The density, formation energy and volume per atom shown in the table for 10 crystals of space group P-43m are not measured but computed, using r2SCAN as implemented in GPAW. The mean atomic mass requires no calculation of the crystal at all, since it follows from the formula.

```
crystal     density (g/cm³)  formation energy (eV/atom)  mean atomic mass (u)  volume per atom (Å³)
GeSn3C4                6.64                       0.639                    60                14.909
Si3Bi4                 6.97                       0.302                   131                31.311
Mg3Cu3Bi4              6.88                       0.104                   110                26.550
Mg3Cu3Sb4              5.14                      -0.072                    75                24.226
Mg3Cu3As4              4.71                      -0.227                    56                19.859
Mg3Cu3P4               3.61                      -0.265                    39                17.838
VCu3Se4                5.28                      -0.578                    70                21.932
TaCu3Se4               6.23                      -0.604                    86                22.917
NaTiCu3Se4             4.74                      -0.799                    64                22.471
Cs3KNa4Se4             3.05                      -1.109                    70                38.335
```

GeSn3C4 stands out with a formation energy of 0.639 eV/atom, the highest in the table, while the formation energy of Cs3KNa4Se4, at -1.109 eV/atom, is the lowest. On the whole, the formation energy and the density rise together: where the formation energy is higher, the density is mostly higher too, with some exceptions. Mg3Cu3As4 and TaCu3Se4 run against this tendency. Mg3Cu3As4 has the higher formation energy (-0.227 eV/atom against -0.604 eV/atom), while its density of 4.71 g/cm³ is lower than the 6.23 g/cm³ of TaCu3Se4.